The values in this table are calculated minimum direct gaps for 8 crystals of space group R-3m that contain chlorine, obtained with PBE as implemented in FLEUR. Geometries were taken from a prior relaxation with LDA. The mean atomic mass is taken from the formula rather than from the calculations.

```
crystal	mean atomic mass (u)	minimum direct gap (eV)
Ag2BrCl	82.8	0.719
Na2ICl	52.1	3.317
Cs2ICl	107.0	4.253
Li2ICl	44.1	3.417
Tl2ICl	142.8	1.752
Ba2PCl	85.3	1.007
K2ICl	60.1	4.053
Rb2ICl	83.3	4.039
```

Of all entries, Cs2ICl has the largest minimum direct gap (4.253 eV) and Ag2BrCl the smallest (0.719 eV). No clear connection between the mean atomic mass and the minimum direct gap appears in these data. Although their mean atomic masses are close (82.8 u for Ag2BrCl, 83.3 u for Rb2ICl), the minimum direct gap of Ag2BrCl is 0.719 eV and that of Rb2ICl is 4.039 eV. Replacing one element with the next of its group changes the minimum direct gap without a steady direction: Li2ICl 3.417 eV, Na2ICl 3.317 eV, K2ICl 4.053 eV, Rb2ICl 4.039 eV, Cs2ICl 4.253 eV.